# A look at formation energy, density and volume per atom across crystals of space group R3m

So what's in the table: 17 crystals of space group R3m, with formation energy, density and volume per atom for each, worked out using r2SCAN in the unnamed code.

| crystal | formation energy (eV/atom) | density (g/cm³) | volume per atom (Å³) |
|---|---|---|---|
| ScAlMgO4 | −3.38 | 3.537 | 10.75 |
| Ti2SiN | −1.29 | 4.675 | 12.24 |
| CoNiPtSi3 | −0.33 | 8.155 | 13.47 |
| Al3Cu3Ag | 0.04 | 6.334 | 14.21 |
| Sc3HfCu8 | −0.18 | 7.725 | 14.72 |
| Nb3AlRu8 | −0.03 | 10.100 | 15.27 |
| Sc3HfIr8 | −0.79 | 15.444 | 16.59 |
| Si7C | 0.22 | 2.448 | 17.69 |
| Ga5As2P2N | −0.32 | 4.918 | 19.40 |
| AlInSbN | −0.09 | 5.337 | 21.59 |
| Al4CoAs4Se | −0.55 | 3.995 | 22.68 |
| Al3Ga2Sb2P3 | −0.41 | 3.896 | 23.73 |
| AlGa2InAs4 | −0.46 | 4.986 | 24.19 |
| In5As2P2N | −0.19 | 5.385 | 24.66 |
| AlGa4Sb4N | −0.04 | 5.347 | 25.06 |
| HfTeS | −1.22 | 6.792 | 27.56 |
| AlIn4Sb3As2 | −0.28 | 5.307 | 31.33 |

The highest density in the table belongs to Sc3HfIr8, at 15.444 g/cm³, and the lowest to Si7C, at 2.448 g/cm³. If you try to line up density against formation energy here, no pattern really shows up. Averaged over the 3 crystals that contain hafnium, density comes to 9.987 g/cm³. For all the others it's 5.316 g/cm³.